Calculated density, band gap and volume per atom of crystals of space group I-42m

For 12 crystals of space group I-42m, the density, band gap and volume per atom were calculated with AM05 using VASP 6.6.1, and the results are given below. Unlike the other columns, the mean atomic mass is determined by the composition alone and does not come from the calculations.

```
crystal	density (g/cm³)	band gap (eV)	volume per atom (Å³)	mean atomic mass (u)
LaLuAl2O6	7.50	3.865	10.3	46.38
LuYAl2O6	6.99	3.781	9.8	41.38
CaZr2PbO6	6.47	3.324	13.5	52.57
In2HgTe4	6.34	0.460	35.2	134.38
CaTi2PbO6	6.27	1.854	11.6	43.90
BaSrZr2O6	5.88	3.516	14.2	50.34
CdCu2GeSe4	5.69	0.000	22.9	78.50
Cu2HgSnS4	5.67	0.000	21.1	71.83
ZnCu2GeSe4	5.57	0.000	21.6	72.62
Cu3SbS4	4.79	0.000	19.1	55.08
Mg2AlCuSe4	3.96	1.434	23.8	56.88
Zn2AlCuS4	3.86	1.770	18.8	43.69
```

In general, a larger volume per atom goes with a higher mean atomic mass in this table, although the relation does not hold for every pair. One deviation is found for Mg2AlCuSe4 and ZnCu2GeSe4. The volume per atom is 23.8 Å³ for Mg2AlCuSe4 and 21.6 Å³ for ZnCu2GeSe4, while the mean atomic mass is 56.88 u and 72.62 u, so the mean atomic mass of Mg2AlCuSe4 is lower despite its larger volume per atom.

The ability to make all of these crystals is not demonstrated by the calculations. Some exist only on paper.